# Results for crystals of space group R-3m that contain molybdenum: volumes per atom

Here we summarize PBEsol calculations in GPAW 26.7.0 of the volumes per atom for 11 crystals of space group R-3m that contain molybdenum. The column with the mean atomic mass needs no calculation, since it follows from the formula.

```
crystal	volume per atom (Å³)	mean atomic mass (u)
NaMoO2	10.2	37.7
CrMoC2	9.3	43.0
TiMoSi2	15.6	50.0
ZrMoN2	10.7	53.8
Mo2SiC	12.6	58.0
TiMo	15.7	71.9
Cu7Mo6	13.1	78.5
RuMo	14.3	98.5
WMo3	15.4	117.9
Ta2Mo3	16.2	129.9
TaW6Mo	15.8	172.5
```

The volume per atom spans from 9.3 Å³ for CrMoC2 to 16.2 Å³ for Ta2Mo3. There is a tendency for the volume per atom and the mean atomic mass to rise together, so a larger volume per atom usually comes with a higher mean atomic mass. One exception is TiMoSi2, with a volume per atom of 15.6 Å³ and a mean atomic mass of 50.0 u, compared with Cu7Mo6, with a volume per atom of 13.1 Å³ and a mean atomic mass of 78.5 u. Its volume per atom is larger, but its mean atomic mass is lower. TiMo and RuMo also go against the tendency. The volume per atom of TiMo is larger (15.7 Å³ against 14.3 Å³), but its mean atomic mass (71.9 u) is lower than that of RuMo (98.5 u). The crystals TiMo and TaW6Mo have nearly the same volume per atom, 15.7 Å³ and 15.8 Å³, but clearly different values of mean atomic mass, 71.9 u and 172.5 u.